**Computed values: minimum direct gap and ionisation energy of sheets that contain magnesium**

Below you will find 6 sheets that contain magnesium. Their minimum direct gap and ionisation energy were calculated with PBE+D3, and SIESTA was the program used.

```json
[
  {"crystal": "MgCl2", "form": "4 layers", "minimum direct gap (eV)": 5.697, "ionisation energy (eV)": 8.063},
  {"crystal": "MgCdCl4", "form": "single layer", "minimum direct gap (eV)": 4.370, "ionisation energy (eV)": 7.882},
  {"crystal": "MgBr2", "form": "2 layers", "minimum direct gap (eV)": 4.883, "ionisation energy (eV)": 7.216},
  {"crystal": "MgCdBr4", "form": "single layer", "minimum direct gap (eV)": 3.659, "ionisation energy (eV)": 7.048},
  {"crystal": "MgCdI4", "form": "single layer", "minimum direct gap (eV)": 2.626, "ionisation energy (eV)": 6.145},
  {"crystal": "MgH2O2", "form": "3 layers", "minimum direct gap (eV)": 4.181, "ionisation energy (eV)": 4.532}
]
```

Next, compare minimum direct gap and ionisation energy. In this table, a larger minimum direct gap usually goes along with a higher ionisation energy. Not every pair follows it. Compare MgBr2 and MgCdCl4: the minimum direct gap of MgBr2 is 4.883 eV, that of MgCdCl4 is 4.370 eV, but for the ionisation energy we find 7.216 eV for MgBr2 and 7.882 eV for MgCdCl4, so the ionisation energy of MgBr2 is lower. Here is another way to group the data. Taking only the 3 crystals that contain cadmium, the mean minimum direct gap is 3.552 eV. All the others give 4.920 eV.